Crystals of space group P4/mmm that contain oxygen and their calculated elastic constant C12 and maximum zone-centre phonon frequency without LO shift

For 18 crystals of space group P4/mmm that contain oxygen, the elastic constant C12 and maximum zone-centre phonon frequency without LO shift given below were obtained from MACE-MPA-0 calculations performed with MACE 0.3.16.

| crystal | C12 (GPa) | max. phonon at Γ, no LO shift (cm⁻¹) |
|---|---|---|
| CsYHf2O6 | 103 | 796.7 |
| Sr2TaInO6 | 81 | 776.9 |
| Sr2HfTiO6 | 113 | 776.8 |
| HfRu2PbO6 | 112 | 766.9 |
| SrTi2GeO6 | 108 | 733.0 |
| KGdSn2O6 | 73 | 725.6 |
| LaTi2AuO6 | 114 | 685.4 |
| Sr2TiMnO6 | 83 | 659.1 |
| Ba3ZrPb2O9 | 62 | 638.3 |
| Ba2NbAsO6 | 72 | 608.3 |
| CaCdO2 | 67 | 581.5 |
| TiNbO4 | 276 | 556.3 |
| SrNb2SnO6 | 118 | 546.5 |
| Ca2Co2O5 | 161 | 478.2 |
| BaCaHg2O4 | 138 | 475.2 |
| BaTiSO2 | 131 | 349.5 |
| YPbPO | 86 | 271.6 |
| BaSnTeO2 | 82 | 218.3 |

A comparison of the maximum zone-centre phonon frequency without LO shift with the elastic constant C12 reveals no clear trend for the crystals listed. For the 3 crystals that contain hafnium, the mean maximum zone-centre phonon frequency without LO shift amounts to 780.1 cm⁻¹. The remaining crystals average 553.6 cm⁻¹.